For 9 crystals of space group Cm, the band gaps were calculated with PBE using ABINIT, and the results are collected in the following table. The atomic positions and cell shapes were optimized in advance with another method, PBEsol. The mean atomic mass is not a result of the calculations. It follows directly from the chemical formula.

```
crystal      mean atomic mass (u)  band gap (eV)
Al7GaN8                        23          3.860
AlGaO3                         29          3.229
Ti2CN                          30          0.000
Al3Ga3As4P2                    54          1.303
Al4Rh3                         60          0.000
ZnCd4S5                        68          1.261
Ga3SbAsP                       73          0.390
GaGeSn2                        95          0.000
Al6Pt6W                       117          0.000
```

A higher mean atomic mass usually goes together with a smaller band gap in this table. Not every pair follows this rule. With 68 u against 30 u, ZnCd4S5 has a higher mean atomic mass than Ti2CN, but its band gap is larger: 1.261 eV compared with 0.000 eV.

The same kind of departure appears when Ga3SbAsP is compared with Al4Rh3. At 73 u, the mean atomic mass of Ga3SbAsP is higher than that of Al4Rh3, which is 60 u, but the band gap of Ga3SbAsP, at 0.390 eV, is larger than the value of 0.000 eV for Al4Rh3. The mean band gap is 1.756 eV among the 5 crystals that contain gallium and 0.315 eV among those that do not.